The following table gives calculated density of states near the Fermi level and change in volume per atom for 13 point defects in crystals that contain antimony. The calculations used r2SCAN and were carried out in VASP.

<table>
<tr><th>crystal</th><th>crystal structure</th><th>defect</th><th>DOS within 0.4 eV of the Fermi level (states/eV per atom)</th><th>change in volume (%)</th></tr>
<tr><td>AlInSbAs</td><td>R3m</td><td>14.3% Si</td><td>0.396</td><td>−0.4</td></tr>
<tr><td>Ga3Sb2P</td><td>P3m1</td><td>16.7% Ge</td><td>0.221</td><td>1.7</td></tr>
<tr><td>AlIn5Sb4N2</td><td>Pm</td><td>20% Ge</td><td>0.241</td><td>−1.5</td></tr>
<tr><td>InAlSb2</td><td>Cm</td><td>Si-doped, cell of 36 atoms</td><td>0.377</td><td>−1.1</td></tr>
<tr><td>MnRu2Sb</td><td>Heusler</td><td>Sc-doped, cell of 32 atoms</td><td>0.466</td><td>0.9</td></tr>
<tr><td>ZrTiAl2Sb2</td><td>F222</td><td>25% As</td><td>0.420</td><td>−3.5</td></tr>
<tr><td>La4Sb3</td><td>I-43d</td><td>Bi-doped, cell of 28 atoms</td><td>0.926</td><td>0.2</td></tr>
<tr><td>Cd6SnSb</td><td>P4/mmm</td><td>4.17% Pb</td><td>0.322</td><td>1.4</td></tr>
<tr><td>AuSb2</td><td>Pa-3</td><td>Cu-doped, cell of 24 atoms</td><td>0.396</td><td>−1.6</td></tr>
<tr><td>Nb3Sb</td><td>Pm-3n</td><td>Ta-doped, cell of 32 atoms</td><td>0.657</td><td>0.0</td></tr>
<tr><td>Cu3SbS4</td><td>I-42m</td><td>Pd-doped, cell of 32 atoms</td><td>0.329</td><td>0.9</td></tr>
<tr><td>Mg6CuSb</td><td>Amm2</td><td>8.33% In</td><td>0.307</td><td>0.0</td></tr>
<tr><td>Ga4Sb3P</td><td>P-43m</td><td>16.7% Se</td><td>0.163</td><td>−0.8</td></tr>
</table>

Of the crystals listed, Bi-doped La4Sb3 has the highest density of states near the Fermi level (0.926 states/eV per atom) and Ga4Sb3P with 16.7% Se has the lowest density of states near the Fermi level (0.163 states/eV per atom). Knowing the change in volume per atom of a crystal in this set does not tell you much about its density of states near the Fermi level.